### Calculated elastic constant C12, density, elastic constant C11 and elastic constant C44 of crystals of three elements

The table below gives calculated values of the elastic constant C12, density, elastic constant C11 and elastic constant C44 for 7 crystals of three elements. All calculations used PBE as implemented in VASP.

| crystal | structure | C12 (GPa) | density (g/cm³) | C11 (GPa) | C44 (GPa) |
|---|---|---|---|---|---|
| Cs2TaCl6 | Fm-3m | 7 | 3.7 | 13 | 5 |
| K5Sr2P3 | I4/mmm | 18 | 2.2 | 36 | 10 |
| AgAuHg2 | Heusler | 74 | 14.4 | 69 | 18 |
| LaPtBi | half-Heusler | 50 | 10.7 | 135 | 27 |
| Li2LaSn | Heusler | 22 | 5.2 | 89 | 27 |
| Al2InAs3 | P3m1 | 38 | 4.3 | 112 | 30 |
| TiNiSi2 | P4/mmm | 162 | 5.3 | 193 | 42 |

Among the crystals listed, the highest density is found for AgAuHg2, at 14.4 g/cm³, while K5Sr2P3 has the lowest, at 2.2 g/cm³. Across the table, elastic constant C12 and density broadly rise together. One departure from this trend involves K5Sr2P3 and Cs2TaCl6: although the elastic constant C12 of K5Sr2P3 is higher (18 GPa versus 7 GPa), its density, 2.2 g/cm³, is lower than that of Cs2TaCl6, 3.7 g/cm³.

Compared with measurement, PBE usually yields slightly larger volumes and hence slightly lower densities.